## Films with (001) faces compared by minimum direct gap, ionisation energy and mean nearest-neighbour distance

Below are 9 films with (001) faces. Their minimum direct gap, ionisation energy and mean nearest-neighbour distance were calculated using PBE as implemented in the unnamed plane-wave code.

```
crystal,crystal structure,film,minimum direct gap (eV),ionisation energy (eV),mean nearest-neighbour distance (Å)
Si2GeO6(001),–,"8 Å, Ge at the surface",1.10,6.3,1.772
TiO2(001),Pnma,4.5 Å,2.12,6.3,1.866
ZnSnO3(001),C2/m,22.9 Å,1.62,7.7,1.993
YSc2N3(001),Cmcm,9.3 Å,0.31,3.3,2.206
HfSe2(001),P2_1/c,6.6 Å,1.38,6.1,2.547
LiBr(001),rock salt,16.5 Å,4.88,6.6,2.675
RbF(001),rock salt,17.2 Å,4.88,5.7,2.838
Sr2Ca3Br10(001),–,"11 Å, Sr at the surface",4.08,6.0,2.917
RbCl(001),rock salt,13.4 Å,4.70,6.0,3.317
```

At the top end, RbCl(001) reaches a mean nearest-neighbour distance of 3.317 Å, and at the bottom end Si2GeO6(001) has 1.772 Å. The mean nearest-neighbour distance generally follows the minimum direct gap: where one is larger, the other is usually larger. The tendency does not hold for TiO2(001) against YSc2N3(001): the minimum direct gap is larger for TiO2(001) (2.12 eV against 0.31 eV), whereas its mean nearest-neighbour distance is smaller (1.866 Å against 2.206 Å). The tendency also fails for LiBr(001) and Sr2Ca3Br10(001), where LiBr(001) has the larger minimum direct gap, at 4.88 eV against 4.08 eV, while its mean nearest-neighbour distance of 2.675 Å is smaller than the 2.917 Å of Sr2Ca3Br10(001).